### Volume per atom and bulk modulus of crystals of two elements

We calculate the volume per atom and bulk modulus of 14 crystals of two elements with CHGNet 0.3.0, running the chgnet package, and collect the results in this table.

| crystal | structure | volume per atom (Å³) | bulk modulus (GPa) |
|---|---|---|---|
| LaAs | rock salt | 28.954 | 73.2 |
| Mg2Pb | antifluorite | 27.904 | 30.3 |
| YAs | rock salt | 24.754 | 66.2 |
| Mg2Pd | antifluorite | 21.309 | 45.1 |
| GaAs | NiAs type | 20.318 | 40.6 |
| Ag3Hg | Cu3Au type | 19.072 | 65.0 |
| ScP | rock salt | 18.984 | 72.9 |
| CaPd5 | P6/mmm | 18.638 | 104.3 |
| LaN | rock salt | 18.573 | 146.2 |
| ZnAg3 | Cu3Au type | 17.204 | 89.8 |
| MgF2 | Pbcn | 11.172 | 84.1 |
| Be5Au | F-43m | 9.633 | 119.5 |
| Be5Pd | F-43m | 9.041 | 114.2 |
| Be5Pt | F-43m | 8.923 | 155.6 |

- As a rule, though not without exceptions, the bulk modulus is lower where the volume per atom is larger.
- Compare LaAs with GaAs: LaAs has a larger volume per atom (28.954 Å³ against 20.318 Å³), and still its bulk modulus is higher (73.2 GPa against 40.6 GPa).
- CaPd5 also breaks the tendency: its volume per atom of 18.638 Å³ is larger than the 11.172 Å³ of MgF2, yet its bulk modulus of 104.3 GPa is higher than the 84.1 GPa of MgF2.
- At 155.6 GPa, the bulk modulus of Be5Pt is the highest in the table. Mg2Pb sits at the other end with 30.3 GPa.
- Averaged over the 3 crystals that contain beryllium, the bulk modulus comes to 129.8 GPa. The other crystals give a mean of 74.3 GPa.